**Table: basal-plane Drude plasma energy and product of resistivity and mean free path, crystals of space group P4/mmm**

Calculated basal-plane Drude plasma energy and product of resistivity and mean free path for 19 crystals of space group P4/mmm (PBE, Quantum ESPRESSO 7.5). Mean atomic masses were taken from the formulae and are not outputs of the runs.

| crystal | basal-plane Drude plasma energy (eV) | mean atomic mass (u) | resistivity × mean free path (×10⁻¹⁶ Ω m²) |
|---|---|---|---|
| RhIr | 9.615 | 148 | 3.7 |
| PtRh | 8.657 | 149 | 3.3 |
| AlAg | 8.512 | 67 | 8.0 |
| CoRu | 8.011 | 80 | 4.0 |
| AlCu | 7.795 | 45 | 7.6 |
| CoIr | 7.767 | 126 | 4.5 |
| NbIr | 7.757 | 143 | 5.9 |
| TaNbC2 | 7.619 | 74 | 7.3 |
| NiTc | 7.412 | 78 | 4.7 |
| PdRh | 7.411 | 105 | 4.2 |
| CoTc | 7.405 | 78 | 4.8 |
| FePt | 6.761 | 125 | 7.7 |
| AgPd | 6.752 | 107 | 9.7 |
| TiAl | 4.978 | 37 | 8.9 |
| MnAl | 4.929 | 41 | 9.5 |
| TiNbSi2 | 3.888 | 49 | 12.6 |
| ZrHfC2 | 3.143 | 73 | 30.8 |
| SrCa | 2.951 | 64 | 16.7 |
| ZrHfGe2 | 2.571 | 104 | 37.4 |

Most crystals with a larger product of resistivity and mean free path have a lower basal-plane Drude plasma energy, but the trend is not strict. AlAg goes against this: its product of resistivity and mean free path is larger than that of PdRh (8.0 ×10⁻¹⁶ Ω m² against 4.2 ×10⁻¹⁶ Ω m²), yet its basal-plane Drude plasma energy of 8.512 eV is higher than the 7.411 eV of PdRh. AlCu and NiTc likewise break the pattern. Although the product of resistivity and mean free path of AlCu is larger (7.6 ×10⁻¹⁶ Ω m² against 4.7 ×10⁻¹⁶ Ω m²), its basal-plane Drude plasma energy is higher (7.795 eV against 7.412 eV). Range of basal-plane Drude plasma energy: from 2.571 eV for ZrHfGe2 up to 9.615 eV for RhIr. Split by whether they contain rhodium: 3 crystals do, with a mean basal-plane Drude plasma energy of 8.561 eV, and the rest average 6.141 eV.